This page collects calculated distance to the site's neighbours and density of states near the Fermi level for 12 point defects in crystals that contain nickel. The calculations used PBEsol in VASP.

| crystal | crystal structure | defect | mean distance to neighbours (Å) | DOS within 0.4 eV of the Fermi level (states/eV per atom) |
|---|---|---|---|---|
| AlNi | R-3m | Hg-doped, cell of 32 atoms | 2.67 | 0.506 |
| ZrNi2 | cubic Laves | 12.5% Sc | 2.87 | 0.962 |
| Al2CoNi | P4/mmm | 12.5% Pt | 2.54 | 0.545 |
| Co2NiSi6 | P-3m1 | 25% Al | 2.64 | 0.248 |
| Al4Ni3 | R-3m | 16.7% Au | 2.75 | 0.515 |
| NiSi | Pnma | 12.5% As | 2.46 | 0.314 |
| In5Ni6Cu | Pmm2 | 10% Pb | 2.59 | 0.506 |
| Fe7CoNi6 | P4/mmm | 8.33% Cu | 2.50 | 0.947 |
| FeCo4Ni3 | P3m1 | 6.25% Ga | 2.47 | 1.279 |
| LaNi5 | P6/mmm | 25% K | 3.06 | 1.165 |
| Al5Ni | C2/m | 5% Ge, +4.5% biaxial strain in the (001) plane | 2.83 | 0.412 |
| Zn3Ni3Ge2 | Pmm2 | 25% Si | 2.57 | 0.407 |

We see no clear pattern between density of states near the Fermi level and distance to the site's neighbours in this set. The largest distance to the site's neighbours in the table belongs to LaNi5 with 25% K, at 3.06 Å. The smallest belongs to NiSi with 12.5% As, at 2.46 Å.